**Computed density of states near the Fermi level and work function of selected films that contain cobalt**

Listed here are 14 films that contain cobalt with their density of states near the Fermi level and work function. The values were calculated with PBEsol, using Quantum ESPRESSO 7.5.

| crystal | crystal structure | film | DOS within 0.2 eV of the Fermi level (states/eV per atom) | work function (eV) |
|---|---|---|---|---|
| TiAl2Co(11-20) | R3m | 7.1 Å | 0.883 | 3.9 |
| ZrTiCoSi2(100) | I-4m2 | 7.5 Å | 0.745 | 4.1 |
| CoSb2(001) | P2_1/c | 5.8 Å | 0.598 | 4.3 |
| CaZrCo4Si4(010) | C2/m | 3.8 Å | 1.068 | 4.3 |
| CoNiSiGe(010) | Pmc2_1 | 11.6 Å | 0.357 | 4.4 |
| Co2Ni3(001) | Immm | 6.1 Å | 1.062 | 4.4 |
| TiAlCo2(110) | P4/mmm | 4.1 Å | 0.862 | 4.6 |
| Co2NiCu(100) | I4/mmm | 6.9 Å | 1.333 | 4.8 |
| AlCo3(111) | Cu3Au type | 6.1 Å | 1.415 | 4.9 |
| Co4SiGe(010) | P2_1/m | 5.6 Å | 1.196 | 4.9 |
| Co4BP3(001) | – | 11 Å, B at the surface | 0.506 | 4.9 |
| CoNiPt2Si4(110) | – | 9 Å, Co at the surface | 0.407 | 5.0 |
| MnCoB2(100) | Pmn2_1 | 9.0 Å | 0.505 | 5.1 |
| CoPtSi4(11-20) | R-3m | 7.7 Å | 0.417 | 5.1 |

No consistent connection between the work function and the density of states near the Fermi level can be seen among these crystals. Of the crystals listed, AlCo3(111) has the highest density of states near the Fermi level, at 1.415 states/eV per atom, and CoNiSiGe(010) the lowest, at 0.357 states/eV per atom.